Table of density of states near the Fermi level and work function for films with (11-20) faces

Calculations with LDA in SIESTA give the density of states near the Fermi level and work function of the 10 films with (11-20) faces shown in the table. All structures had been relaxed with PBE before these calculations were made.

```
crystal            crystal structure    film  DOS within 0.2 eV of the Fermi level (states/eV per atom)  work function (eV)
CoPdSeO(11-20)                   R3m   6.3 Å                                                        0.7               5.257
Al7Cu(11-20)                    R-3m   4.3 Å                                                        0.4               4.176
ZrHfC2(11-20)                   R-3m   5.0 Å                                                        0.5               3.538
TaSiC2(11-20)                    R3m   4.8 Å                                                        0.3               4.621
CoNiPt2Si2(11-20)                R3m   5.8 Å                                                        0.8               5.059
PtTeSe(11-20)                   P3m1   9.8 Å                                                        0.4               5.226
NbN(11-20)                   WC type  14.8 Å                                                        0.4               3.917
Zr3NbC4(11-20)                  R-3m   6.6 Å                                                        0.4               3.218
Co2Pd(11-20)               CdI2 type   5.3 Å                                                        1.1               4.555
TaNbC(11-20)                    P3m1   4.7 Å                                                        0.8               3.431
```

Within this set, the density of states near the Fermi level does not follow the work function in any clear way. Of the crystals in the table, 3 contain niobium. Their mean work function is 3.522 eV, against 4.633 eV for the others.